## Table: density, band gap and volume per atom for crystals that contain nitrogen

We calculate density, band gap and volume per atom for 10 crystals that contain nitrogen with PBE+D3(BJ)-ATM, using the unnamed code, and list them below. The calculations do not produce the mean atomic mass. The formula determines it.

| crystal | structure | density (g/cm³) | band gap (eV) | volume per atom (Å³) | mean atomic mass (u) |
|---|---|---|---|---|---|
| HfTi4RuC2N4 | C2 | 7.6 | 0.000 | 10.0 | 45.9 |
| Al2GaInN4 | P-6m2 | 5.2 | 1.361 | 11.7 | 36.8 |
| Ti2RuCN2 | Imm2 | 6.7 | 0.000 | 9.8 | 39.5 |
| TiN | rock salt | 5.5 | 0.000 | 9.4 | 30.9 |
| GaN | wurtzite | 6.0 | 1.829 | 11.6 | 41.9 |
| NbN | WC type | 8.3 | 0.000 | 10.7 | 53.5 |
| GaN | zinc blende | 6.0 | 1.653 | 11.6 | 41.9 |
| HfTi2CN2 | Imm2 | 8.4 | 0.000 | 10.4 | 52.4 |
| GaN | P6_3/mmc | 6.1 | 1.339 | 11.4 | 41.9 |
| BN | wurtzite | 3.5 | 5.202 | 5.9 | 12.4 |

At the top in density stands HfTi2CN2 with 8.4 g/cm³, at the bottom BN with 3.5 g/cm³. Across the table, densities and mean atomic masses mostly rise together. Exceptions exist, among them Ti2RuCN2 and GaN (wurtzite). The density of Ti2RuCN2 is higher (6.7 g/cm³ versus 6.0 g/cm³), while its mean atomic mass is lower (39.5 u versus 41.9 u). Density is mean atomic mass over volume per atom. The atoms of GaN (wurtzite) are heavier than those of Ti2RuCN2, but they also take up more room, 11.6 Å³ against 9.8 Å³. That is why GaN (wurtzite) ends up less dense. The 3 crystals that contain carbon have a mean density of 7.6 g/cm³, the rest 5.8 g/cm³. Some of these crystals exist only on paper. Whether each can be made lies outside what these calculations show.